**A table of crystals that contain platinum with their mean nearest-neighbour distance and formation energy**

We calculated the mean nearest-neighbour distance and formation energy of 18 crystals that contain platinum with PBE+D3(BJ) in VASP, and the table collects the results. Whether every crystal listed here can actually be made is not settled by these calculations, and some are purely hypothetical.

| crystal | structure | mean nearest-neighbour distance (Å) | formation energy (eV/atom) |
|---|---|---|---|
| Ni2Pt3Si3Ge2 | Cmmm | 2.42 | −0.305 |
| Pt4Sn4Te3Se5S8 | Cm | 2.58 | −0.350 |
| Pt5Te4Se5S | P3m1 | 2.58 | −0.366 |
| Pt2TeSe3 | P-3m1 | 2.57 | −0.367 |
| Pt2TeSe3 | P3m1 | 2.60 | −0.370 |
| Pt2Te3S | P3m1 | 2.63 | −0.370 |
| Pt3SnSe8 | C2/m | 2.55 | −0.378 |
| HfPt3Te8 | C2/m | 2.73 | −0.390 |
| Pt2Se3S | P-3m1 | 2.49 | −0.390 |
| Pt3Se2S4 | P-3m1 | 2.43 | −0.420 |
| TiPt4Te5Se5 | P3m1 | 2.61 | −0.454 |
| NbPtSnS6 | Cm | 2.43 | −0.626 |
| TiPt2Se4S2 | Cm | 2.44 | −0.629 |
| ZrPtTeSe3 | Cm | 2.59 | −0.711 |
| CdPtCl6 | R-3m | 2.38 | −0.726 |
| HfPtTeSe3 | P3m1 | 2.63 | −0.819 |
| HfTiPtSe6 | P3m1 | 2.58 | −0.923 |
| Zr2PtSnS8 | C2/m | 2.47 | −0.990 |

- The formation energy does not follow the mean nearest-neighbour distance in any clear way here.
- The mean nearest-neighbour distance hardly separates Pt2TeSe3 (P-3m1) from HfTiPtSe6 (2.57 Å and 2.58 Å), while the formation energy does: −0.367 eV/atom for Pt2TeSe3 (P-3m1), −0.923 eV/atom for HfTiPtSe6.
- Among these crystals, CdPtCl6 has the smallest mean nearest-neighbour distance, 2.38 Å, while that of HfPt3Te8 is largest, 2.73 Å.